Band gap and mean nearest-neighbour distance for a set of crystals of space group P2_1/m

The following 11 crystals of space group P2_1/m were calculated with rVV10 in the unnamed plane-wave code, and the table gives their band gap and mean nearest-neighbour distance. Unlike the other columns, the mean atomic mass is obtained from the formula and not computed.

```
crystal   band gap (eV)  mean nearest-neighbour distance (Å)  mean atomic mass (u)
SnH9C3Br           3.98                                1.282                  17.4
SnH9C3I            3.46                                1.297                  20.8
MoO3               1.87                                1.777                  36.0
ZnGeO2             1.04                                1.955                  42.5
MoS3               0.33                                2.214                  48.0
HfS3               1.17                                2.363                  68.7
GeSnSe2            0.63                                2.684                  87.3
Sn3Se3S            0.00                                2.726                  89.3
ReWTeS3            0.00                                2.474                  99.0
FeNiI4             0.00                                2.788                 103.7
GePbSe2            0.31                                2.855                 109.4
```

The mean atomic mass and the band gap broadly move in opposite directions: a higher mean atomic mass usually comes with a smaller band gap. The tendency does not hold for GePbSe2 compared with Sn3Se3S. With a higher mean atomic mass (109.4 u, against 89.3 u for Sn3Se3S), GePbSe2 has a larger band gap, 0.31 eV against 0.00 eV. The 4 crystals that contain tin have a mean band gap of 2.02 eV. For the others the mean is 0.67 eV.